The table below lists the transverse speed of sound, birefringence, shear modulus and longitudinal speed of sound of 13 crystals that contain tellurium, all calculated with PBEsol in VASP.

```
crystal,structure,transverse speed of sound (km/s),"birefringence, extraordinary less ordinary index",shear modulus (GPa),longitudinal speed of sound (km/s)
Ga2TeS2,I4_1md,2.13,-0.0881,19.9,3.5
Mg4TeSe3,P-43m,2.02,0.0000,14.1,4.3
GaBiTeO6,P312,3.00,0.0119,64.6,5.7
Zn4Te3Se,P-43m,2.09,0.0000,24.6,3.9
Zn4Te3S,P-43m,2.17,0.0000,25.8,4.1
Na5Li3Te4,P-43m,1.82,0.0000,10.4,3.4
Ba2WTeO8,I-4,2.02,0.0082,24.5,4.0
TeSO6,R-3,5.02,0.3258,139.3,7.6
SrCa2Te3,P-3m1,2.27,0.0045,23.9,3.9
BaPb3Te4,Pm-3m,1.67,0.0000,20.6,3.0
Mg3TeSe2,I-4m2,1.97,0.0040,13.6,4.2
Cs2TeI6,Fm-3m,1.11,0.0000,6.0,2.0
Be4Te3Se,P-43m,2.94,0.0000,43.2,4.9
```

The longitudinal speed of sound spans from 2.0 km/s for Cs2TeI6 up to 7.6 km/s for TeSO6. There is a general trend in the table for the transverse speed of sound to be higher where the longitudinal speed of sound is higher. The trend does not hold for Mg4TeSe3 and SrCa2Te3. Mg4TeSe3 has a higher longitudinal speed of sound than SrCa2Te3 (4.3 km/s and 3.9 km/s). Its transverse speed of sound of 2.02 km/s is still lower than the 2.27 km/s of SrCa2Te3. The same happens with Mg3TeSe2 and Ga2TeS2. Although Mg3TeSe2 has a higher longitudinal speed of sound than Ga2TeS2 (4.2 km/s versus 3.5 km/s), its transverse speed of sound of 1.97 km/s is lower than that of Ga2TeS2, which is 2.13 km/s. If you split the table, the 3 crystals that contain oxygen come to a mean longitudinal speed of sound of 5.8 km/s, compared with 3.7 km/s for the rest.